Below are r2SCAN results for 14 films that contain strontium. The calculations were run in VASP and give the electron affinity, ionisation energy and surface energy of each crystal.

\begin{tabular}{lrrrrr}
\hline
crystal & crystal structure & film & electron affinity (eV) & ionisation energy (eV) & surface energy (J/m²) \\
\hline
SrGeTeO6(11-20) & P312 & 10.2 Å & 4.773 & 7.10 & 1.27 \\
SrBrF(100) & P4/nmm & 6.3 Å & 1.236 & 5.67 & 0.58 \\
SrHBr(100) & P4/nmm & 10.5 Å & 1.201 & 5.46 & 0.51 \\
SrTe(001) & rock salt & 13.4 Å & 2.464 & 4.74 & 0.33 \\
SrSe(110) & rock salt & 8.8 Å & 1.909 & 4.37 & 0.80 \\
SrCaZn4P4(010) & C2/m & 8.0 Å & 2.559 & 4.18 & 0.79 \\
SrZn2P2(11-20) & P-3m1 & 6.1 Å & 2.893 & 4.01 & 0.78 \\
SrGaSiH(11-20) & P3m1 & 6.3 Å & 3.870 & 3.96 & 0.93 \\
BaSrSi4(110) & C222\_1 & 20.0 Å & 3.279 & 3.33 & 0.89 \\
Sr3P4(010) & Fdd2 & 12.9 Å & 2.195 & 3.33 & 0.60 \\
Sr2Ca2BiSbO(100) & I4mm & 9.5 Å & 2.407 & 2.70 & 0.92 \\
SrCaSb(100) & I4/mmm & 9.7 Å & 2.469 & 2.62 & 0.68 \\
Ba2Sr2P2O(100) & I4/mmm & 4.8 Å & 1.349 & 2.29 & 0.60 \\
Sr4CoCuN4(100) & C2/m & 6.2 Å & 1.711 & 1.92 & 0.71 \\
\hline
\end{tabular}

There is a tendency for surface energy and electron affinity to move in the same direction. Crystals with a higher surface energy mostly show a larger electron affinity. SrSe(110) and SrCaSb(100) run against this trend. SrSe(110) has the higher surface energy (0.80 J/m² against 0.68 J/m²). Yet its electron affinity is smaller, at 1.909 eV against 2.469 eV. The tendency also fails for Sr2Ca2BiSbO(100) compared with SrZn2P2(11-20). The surface energy is 0.92 J/m² for Sr2Ca2BiSbO(100) and 0.78 J/m² for SrZn2P2(11-20), so Sr2Ca2BiSbO(100) has the higher surface energy. The electron affinity is 2.407 eV for Sr2Ca2BiSbO(100) and 2.893 eV for SrZn2P2(11-20), so that of Sr2Ca2BiSbO(100) is smaller. SrGaSiH(11-20) and Sr2Ca2BiSbO(100) have nearly the same surface energy, at 0.93 J/m² and 0.92 J/m². Their electron affinities differ clearly, at 3.870 eV and 2.407 eV. The electron affinity of SrGeTeO6(11-20) is the largest in this set, at 4.773 eV. At the other end, SrHBr(100) has an electron affinity of 1.201 eV.